Point defects in crystals that contain silicon: change in volume per atom and distance to the site's neighbours

The following data cover 8 point defects in crystals that contain silicon. Their change in volume per atom and distance to the site's neighbours were calculated with PBEsol, using GPAW.

| crystal | crystal structure | defect | change in volume (%) | mean distance to neighbours (Å) |
|---|---|---|---|---|
| Si5Sn | P3m1 | Al-doped, cell of 36 atoms | 0.3 | 2.570 |
| Si | R-3 | 3.12% As | 0.6 | 2.451 |
| Si3Ge7 | R3m | Ga-doped, cell of 30 atoms | 0.4 | 2.444 |
| Mn2SiS4 | Pnma | Al-doped, cell of 28 atoms | -2.0 | 2.444 |
| Si5Ge | C2/m | 10% As | 1.0 | 2.435 |
| Si3Ge3N8 | Pm | 6.25% Se | 3.5 | 2.427 |
| Si3Ge2SnC2 | P3m1 | In-doped, cell of 32 atoms | -0.3 | 2.235 |
| Si5C3 | P-43m | B-doped, cell of 32 atoms | -3.5 | 1.922 |

Judged from this table, change in volume per atom and distance to the site's neighbours are not related in any obvious manner. The values of distance to the site's neighbours span the interval between B-doped Si5C3, with 1.922 Å, and Al-doped Si5Sn, with 2.570 Å.